# Table of minimum direct gaps for crystals of space group I4/mmm

This table holds calculated minimum direct gaps for 8 crystals of space group I4/mmm. The method is HSE06@PBE, the program GPAW. Relaxation of the structures was done separately, with PBEsol. Mean atomic masses are taken from the formulas, not from the calculations.

```json
[
  {"crystal": "CaO2", "minimum direct gap (eV)": 5.34, "mean atomic mass (u)": 24.0},
  {"crystal": "Mg3H2Cl4", "minimum direct gap (eV)": 5.21, "mean atomic mass (u)": 24.1},
  {"crystal": "SrO2", "minimum direct gap (eV)": 4.82, "mean atomic mass (u)": 39.9},
  {"crystal": "Sr2ZrO4", "minimum direct gap (eV)": 5.29, "mean atomic mass (u)": 47.2},
  {"crystal": "BaC2", "minimum direct gap (eV)": 3.19, "mean atomic mass (u)": 53.8},
  {"crystal": "BaO2", "minimum direct gap (eV)": 3.90, "mean atomic mass (u)": 56.4},
  {"crystal": "Cs2PdI6", "minimum direct gap (eV)": 1.25, "mean atomic mass (u)": 126.0},
  {"crystal": "CsAuI3", "minimum direct gap (eV)": 0.82, "mean atomic mass (u)": 142.1}
]
```

Minimum direct gap and mean atomic mass tend to move in opposite directions, a larger minimum direct gap mostly paired with a lower mean atomic mass. One exception is Sr2ZrO4. Its minimum direct gap is larger than that of Mg3H2Cl4, 5.29 eV against 5.21 eV, but its mean atomic mass is higher, 47.2 u against 24.1 u. The series CaO2 5.34 eV, SrO2 4.82 eV, BaO2 3.90 eV replaces one element by the next in its group, and each step lowers the minimum direct gap.